**Density of states near the Fermi level and maximum shift of a host atom for a set of point defects in crystals that contain beryllium**

The table lists density of states near the Fermi level and maximum shift of a host atom for 10 point defects in crystals that contain beryllium. All values were calculated with PBEsol in GPAW 26.7.0.

```
crystal   crystal structure                                                             defect  DOS within 0.4 eV of the Fermi level (states/eV per atom)  max. shift of a host atom (Å)
Ta2Be                I4/mcm                                Be-on-Ta antisite, cell of 24 atoms                                                        0.7                           0.13
Ti3Be2Ga              P-3m1  Be-on-Ti antisite (next to 6 Be, 2 Ga and 6 Ti), cell of 36 atoms                                                        0.6                           0.27
MnBe2              P6_3/mmc                         Be vacancy (site 1 of 2), cell of 35 atoms                                                        0.6                           0.06
Be4GaRe               F-43m                                   H interstitial, cell of 25 atoms                                                        0.4                           0.15
Be2Mo              P6_3/mmc                  Mo-on-Be antisite (site 2 of 2), cell of 36 atoms                                                        0.4                           0.14
TaVBe2B2              P-6m2                                        B vacancy, cell of 23 atoms                                                        0.3                           0.10
TiBe12               I4/mmm                        Be vacancy (10-fold site), cell of 25 atoms                                                        0.2                           0.08
Be3Ga                 P-6m2                                Be-on-Ga antisite, cell of 48 atoms                                                        0.2                           0.07
BeGeAsP                 R3m                                       Be vacancy, cell of 27 atoms                                                        0.2                           0.18
TaBe12               I4/mmm                        Be vacancy (12-fold site), cell of 25 atoms                                                        0.2                           0.08
```

No clear relation between the density of states near the Fermi level and the maximum shift of a host atom is seen in this table. The Be-on-Ti antisite in Ti3Be2Ga has the largest maximum shift of a host atom in the table, at 0.27 Å. The Be vacancy in MnBe2 has the smallest, at 0.06 Å.